Computed density, density of states near the Fermi level and formation energy for crystals of space group R3m

I computed the density, density of states near the Fermi level and formation energy for 10 crystals of space group R3m with r2SCAN, using VASP 6.6.1, and collect the results in the following table. I did not calculate the mean atomic mass. It is fixed by the chemical formula alone.

| crystal | density (g/cm³) | mean atomic mass (u) | DOS within 0.2 eV of the Fermi level (states/eV per atom) | formation energy (eV/atom) |
|---|---|---|---|---|
| In2SbP | 5.237 | 95.6 | 0.024 | -0.243 |
| Ge5Sn4Pb | 5.882 | 104.5 | 0.092 | 0.108 |
| Si7C | 2.453 | 26.1 | 0.039 | 0.222 |
| CdSnAsP | 5.148 | 84.3 | 0.058 | -0.137 |
| TiNbWC2 | 9.538 | 69.7 | 0.343 | -0.604 |
| Ti4WC2N3 | 7.425 | 44.1 | 0.404 | -1.311 |
| AlAuSe2 | 6.141 | 95.5 | 0.137 | -0.434 |
| HfNb2VC4 | 8.780 | 57.9 | 0.395 | -0.758 |
| LaLuBiSb | 8.258 | 161.2 | 0.112 | -1.243 |
| HgSiSnO | 6.522 | 90.8 | 0.119 | -0.174 |

The density of states near the Fermi level is highest for Ti4WC2N3, with 0.404 states/eV per atom, and lowest for In2SbP, with 0.024 states/eV per atom. Crystals with a higher density of states near the Fermi level mostly have a higher density as well. The tendency does not hold for Ti4WC2N3 and TiNbWC2: although the density of states near the Fermi level of Ti4WC2N3 (0.404 states/eV per atom) is higher than that of TiNbWC2 (0.343 states/eV per atom), the density of Ti4WC2N3 (7.425 g/cm³) is lower than that of TiNbWC2 (9.538 g/cm³). Averaged over the 4 crystals that contain carbon, the density of states near the Fermi level is 0.295 states/eV per atom. The remaining crystals average 0.090 states/eV per atom.